For 11 crystals of space group R3m, we collect here the minimum direct gaps as calculated with HSEsol using VASP 6.6.1. The crystal structures had been relaxed beforehand with r2SCAN. Unlike the other columns, the mean atomic mass comes from the formula alone rather than from the calculations.

```
crystal    mean atomic mass (u)  minimum direct gap (eV)
SiGe                      50.36                      1.4
Mg5Se2S3                  37.56                      3.6
GeTe                     100.11                      1.1
Cd5Te4S                  110.45                      1.0
SiGe3                     61.49                      1.0
Zn3CdHgS5                 66.94                      1.7
ZnHgTeSe                 118.14                      0.5
AlHgSbS                   95.35                      0.3
Tl3AsSe3                 132.14                      1.2
ZnAlAsS                   49.84                      2.1
Na2Ti3Cl8                 36.40                      1.6
```

Looking down the table, the crystals with a higher mean atomic mass mostly show a smaller minimum direct gap. Not every crystal follows this pattern. Compare Tl3AsSe3 and AlHgSbS, whose mean atomic mass values are 132.14 u and 95.35 u, respectively. Although the mean atomic mass of Tl3AsSe3 is higher, its minimum direct gap (1.2 eV) is larger than that of AlHgSbS (0.3 eV). Of all entries, Mg5Se2S3 shows the largest minimum direct gap, 3.6 eV, and AlHgSbS the smallest, 0.3 eV.